### Computed formation energy, volume per atom, density and band gap of crystals of space group P6_3/m

We calculated the formation energy, volume per atom, density and band gap of 12 crystals of space group P6_3/m with LDA, using CP2K, and collected the results in the table below.

| crystal | formation energy (eV/atom) | volume per atom (Å³) | density (g/cm³) | band gap (eV) |
|---|---|---|---|---|
| Si3N4 | -1.49 | 10.2 | 3.25 | 4.121 |
| Sn3P4 | 0.29 | 27.9 | 4.09 | 0.000 |
| YH3O3 | -2.30 | 8.0 | 4.13 | 3.965 |
| Si3Sb4 | 0.44 | 30.9 | 4.38 | 0.000 |
| LaH3O3 | -2.23 | 9.6 | 4.71 | 3.792 |
| Ge3Sb2O9 | -1.71 | 14.1 | 5.09 | 3.095 |
| Ge3N4 | -0.47 | 11.9 | 5.46 | 2.758 |
| Sn3N4 | -0.01 | 15.9 | 6.16 | 0.625 |
| Cr3TlTe3 | -0.17 | 22.1 | 7.99 | 0.000 |
| Mn3TlTe3 | -0.10 | 21.6 | 8.27 | 0.000 |
| TlFe3Te3 | -0.09 | 21.4 | 8.36 | 0.000 |
| TlNi3Te3 | -0.11 | 20.6 | 8.79 | 0.000 |

The formation energy is highest for Si3Sb4 (0.44 eV/atom) and lowest for YH3O3 (-2.30 eV/atom). Broadly speaking, the crystals whose formation energy is higher are also the ones whose volume per atom is larger. The trend does not hold for Sn3N4 and Cr3TlTe3. The formation energy is -0.01 eV/atom for Sn3N4 and -0.17 eV/atom for Cr3TlTe3, while the volume per atom is 15.9 Å³ for Sn3N4, which is smaller than the 22.1 Å³ of Cr3TlTe3. If we take only the 3 crystals that contain oxygen, the mean formation energy is -2.08 eV/atom. For the rest it is -0.19 eV/atom. We can follow one group of the periodic table in the series Si3N4 -1.49 eV/atom, Ge3N4 -0.47 eV/atom, Sn3N4 -0.01 eV/atom. With each step down, the formation energy rises.